For 9 point defects in crystals that contain silicon, the outward shift of the neighbours, maximum shift of a host atom, maximum gap near the Fermi level and defect formation energy below were computed with PBEsol using Quantum ESPRESSO 7.5.

| crystal | crystal structure | defect | mean outward shift of neighbours (Å) | max. shift of a host atom (Å) | max. gap near the Fermi level (eV) | defect formation energy (eV) |
|---|---|---|---|---|---|---|
| Si3Ge3N8 | P-6 | Ge-on-Si antisite, cell of 28 atoms | 0.1 | 0.09 | 3.2 | 2.5 |
| Si7Ge3 | R3m | Ge-on-Si antisite (site 2 of 7), cell of 40 atoms | 0.0 | 0.04 | 0.3 | 0.0 |
| SiC | P6_3mc | Si-on-C antisite (site 2 of 2), cell of 32 atoms | 0.2 | 0.32 | 0.4 | 4.2 |
| Si5Ge9 | R3m | Si-on-Ge antisite (site 7 of 9), cell of 42 atoms | 0.0 | 0.04 | 0.4 | 0.0 |
| MgZnSi2O6 | R3 | Si-on-Mg antisite, cell of 40 atoms | 0.1 | 0.21 | 2.9 | 5.6 |
| Si2Ge3Sn | Cm | Si-on-Ge antisite (next to 1 Ge, 1 Si and 2 Sn), cell of 36 atoms | 0.0 | 0.04 | 0.2 | 0.1 |
| Y2SiGeO7 | Cm | O vacancy (site 4 of 5), cell of 32 atoms | -0.3 | 0.29 | 3.6 | 4.1 |
| SiO2 | P1 | O vacancy (site 3 of 8), cell of 23 atoms | -0.2 | 0.37 | 5.1 | 5.7 |
| Si2CSO | Cc | C vacancy, cell of 29 atoms | -0.1 | 0.61 | 1.9 | 1.6 |

The maximum gap near the Fermi level mostly rises with the defect formation energy: a higher defect formation energy tends to come with a larger maximum gap near the Fermi level. The Si-on-C antisite in SiC goes against this: its defect formation energy is higher than that of the Ge-on-Si antisite in Si3Ge3N8 (4.2 eV against 2.5 eV), yet its maximum gap near the Fermi level is smaller (0.4 eV against 3.2 eV). The 5 crystals that contain germanium average 1.3 eV in defect formation energy, the others 4.3 eV. Similar in defect formation energy, at 5.6 eV and 5.7 eV, the Si-on-Mg antisite in MgZnSi2O6 and the O vacancy in SiO2 differ clearly in maximum gap near the Fermi level, at 2.9 eV and 5.1 eV. Neutral defects only, and atoms are exchanged with the pure elements.